We calculated elastic constant C44 and mean nearest-neighbour distance for 11 crystals with the fcc structure. The runs used PET-OMAD-S in UPET. Results are in the table.

| crystal | C44 (GPa) | mean nearest-neighbour distance (Å) |
|---|---|---|
| Fe | 243 | 2.4069 |
| Cu | 84 | 2.5202 |
| Al | 43 | 2.8390 |
| Ag | 53 | 2.8635 |
| Ti | 50 | 2.8671 |
| Li | 11 | 3.0581 |
| Zr | 32 | 3.1552 |
| Mg | 23 | 3.1703 |
| Sc | 30 | 3.2179 |
| Pb | 13 | 3.4899 |
| Y | 30 | 3.5179 |

Y has the largest mean nearest-neighbour distance in the table, at 3.5179 Å. Fe has the smallest, at 2.4069 Å. Crystals with a larger mean nearest-neighbour distance mostly have a lower elastic constant C44. Compare Y and Li. Mean nearest-neighbour distance: 3.5179 Å and 3.0581 Å. Elastic constant C44: 30 GPa and 11 GPa. So Y has the larger mean nearest-neighbour distance but the higher elastic constant C44.